### Maximum zone-centre phonon frequency without LO shift, minimum optical phonon frequency, band gap and mean nearest-neighbour distance of crystals of space group P4/mmm that contain bromine

The table lists the maximum zone-centre phonon frequency without LO shift, minimum optical phonon frequency, band gap and mean nearest-neighbour distance of 14 crystals of space group P4/mmm that contain bromine, calculated with PBE in VASP 6.6.1.

<table>
<tr><th>crystal</th><th>max. phonon at Γ, no LO shift (cm⁻¹)</th><th>min. optical phonon at Γ (cm⁻¹)</th><th>band gap (eV)</th><th>mean nearest-neighbour distance (Å)</th></tr>
<tr><td>Pb2SbBr</td><td>99.39</td><td>18.58</td><td>0.00</td><td>3.1813</td></tr>
<tr><td>CsHgIBr2</td><td>113.96</td><td>13.61</td><td>0.00</td><td>3.1360</td></tr>
<tr><td>Au2BrCl</td><td>182.13</td><td>−121.76</td><td>0.00</td><td>2.9878</td></tr>
<tr><td>LiCuBr2</td><td>166.94</td><td>−39.82</td><td>0.15</td><td>2.7221</td></tr>
<tr><td>CsCdIBr2</td><td>118.76</td><td>17.59</td><td>0.24</td><td>3.0974</td></tr>
<tr><td>K6IBrO2</td><td>297.03</td><td>40.83</td><td>0.94</td><td>2.8774</td></tr>
<tr><td>Cs2GePbBr6</td><td>144.93</td><td>−117.40</td><td>1.07</td><td>3.0873</td></tr>
<tr><td>In2BrCl</td><td>125.55</td><td>−36.28</td><td>1.13</td><td>3.3785</td></tr>
<tr><td>Tl2IBr</td><td>85.41</td><td>11.37</td><td>1.98</td><td>3.5825</td></tr>
<tr><td>K2IBr</td><td>131.52</td><td>26.53</td><td>3.12</td><td>3.6094</td></tr>
<tr><td>Rb2IBr</td><td>87.13</td><td>33.53</td><td>3.26</td><td>3.7365</td></tr>
<tr><td>RbKIBr</td><td>102.12</td><td>29.26</td><td>3.98</td><td>3.5434</td></tr>
<tr><td>Li6BrClO2</td><td>546.22</td><td>106.42</td><td>4.61</td><td>2.1201</td></tr>
<tr><td>Li2BrCl</td><td>245.93</td><td>23.50</td><td>5.49</td><td>2.6634</td></tr>
</table>

With 3.7365 Å, the mean nearest-neighbour distance of Rb2IBr is the largest in the set. With 2.1201 Å, that of Li6BrClO2 is the smallest. The maximum zone-centre phonon frequency without LO shift tends to decrease as the mean nearest-neighbour distance increases: crystals whose mean nearest-neighbour distance is larger mostly have a lower maximum zone-centre phonon frequency without LO shift. Although the mean nearest-neighbour distance of K2IBr (3.6094 Å) is larger than that of Pb2SbBr (3.1813 Å), the maximum zone-centre phonon frequency without LO shift of K2IBr (131.52 cm⁻¹) is higher than that of Pb2SbBr (99.39 cm⁻¹). The negative entries in the phonon frequency table correspond to imaginary frequencies. Each such entry indicates that the structure is not stable in this form.